Here we list mean nearest-neighbour distance and surface energy for 10 films with (0001) faces. The calculations used PBE and were run in GPAW 26.7.0.

| crystal | crystal structure | film | mean nearest-neighbour distance (Å) | surface energy (J/m²) |
|---|---|---|---|---|
| MgO(0001) | P6_3/mmc | 12.7 Å | 2.034 | 0.783 |
| CuAu2(0001) | P-3m1 | 6.7 Å | 2.686 | 0.612 |
| InCu3O2(0001) | R-3m | 13.1 Å | 1.964 | 0.067 |
| Zr(0001) | hcp | 15.5 Å | 3.097 | 1.607 |
| SiO2(0001) | P3_221 | 9.2 Å | 1.608 | 2.166 |
| GeO2(0001) | P3_221 | 9.6 Å | 1.770 | 0.495 |
| Al3Ni2(0001) | P-3m1 | 14.8 Å | 2.442 | 1.685 |
| Rb3Bi(0001) | P6_3/mmc | 17.4 Å | 3.825 | 0.149 |
| Sn3N4(0001) | P6_3/m | 5.2 Å | 2.024 | 1.559 |
| La2O3(0001) | P-3m1 | 6.2 Å | 2.436 | 0.637 |

- The highest surface energy belongs to SiO2(0001) (2.166 J/m²). The lowest surface energy belongs to InCu3O2(0001) (0.067 J/m²).
- In this table, the mean nearest-neighbour distance says little about the surface energy.
- Compare Al3Ni2(0001) (mean nearest-neighbour distance 2.442 Å, surface energy 1.685 J/m²) with La2O3(0001) (mean nearest-neighbour distance 2.436 Å, surface energy 0.637 J/m²). The mean nearest-neighbour distance is close, the surface energy is clearly different.